### Computed maximum zone-centre phonon frequency without LO shift, volume per atom and band gap for a set of crystals of space group P31m

Calculated values (PBEsol, the unnamed code) of the maximum zone-centre phonon frequency without LO shift, volume per atom and band gap are tabulated for 15 crystals of space group P31m.

```
crystal        max. phonon at Γ, no LO shift (cm⁻¹)  volume per atom (Å³)  band gap (eV)
AlIn2B3N6                                    1093.0                 9.610           1.97
Sc3Al3Ga5BN12                                 787.6                11.282           2.30
Si6GeC5                                       802.9                11.721           1.40
Ga6PN5                                        646.5                12.583           1.30
Ti5NbC3                                       662.5                12.991           0.00
Ta5NbC3                                       682.8                13.645           0.00
Rb3As5O9                                      826.2                20.685           3.01
Na6S5O                                        676.8                20.748           0.85
Al2Ga3InAs6                                   360.6                23.546           0.41
Al5InAs6                                      356.9                23.608           1.47
Zn5CdTe6                                      187.3                28.861           1.11
Hg6Te3SeS2                                    249.4                30.406           0.00
Mg3Zn2CdTe6                                   256.9                31.577           1.30
Cs4Au6S5                                      355.8                32.213           2.19
Mg5CdTe6                                      257.7                33.511           2.06
```

The maximum zone-centre phonon frequency without LO shift of AlIn2B3N6, 1093.0 cm⁻¹, is the highest maximum zone-centre phonon frequency without LO shift in the table. At the other end stands Zn5CdTe6 with 187.3 cm⁻¹. A larger volume per atom tends to go with a lower maximum zone-centre phonon frequency without LO shift, though not in every case. Against the tendency, the maximum zone-centre phonon frequency without LO shift of Rb3As5O9 is higher than that of Ga6PN5 (826.2 cm⁻¹ against 646.5 cm⁻¹), although Rb3As5O9 has the larger volume per atom (20.685 Å³ against 12.583 Å³). Cs4Au6S5 and Zn5CdTe6 likewise depart from the tendency. The volume per atom of Cs4Au6S5 is larger (32.213 Å³ against 28.861 Å³), but its maximum zone-centre phonon frequency without LO shift, at 355.8 cm⁻¹, is higher than the 187.3 cm⁻¹ of Zn5CdTe6. Mean maximum zone-centre phonon frequency without LO shift: 237.8 cm⁻¹ for the 4 crystals that contain tellurium, 659.2 cm⁻¹ for all others.

Calculations of this kind do not show whether all of these crystals can be made. Some of them exist only on paper.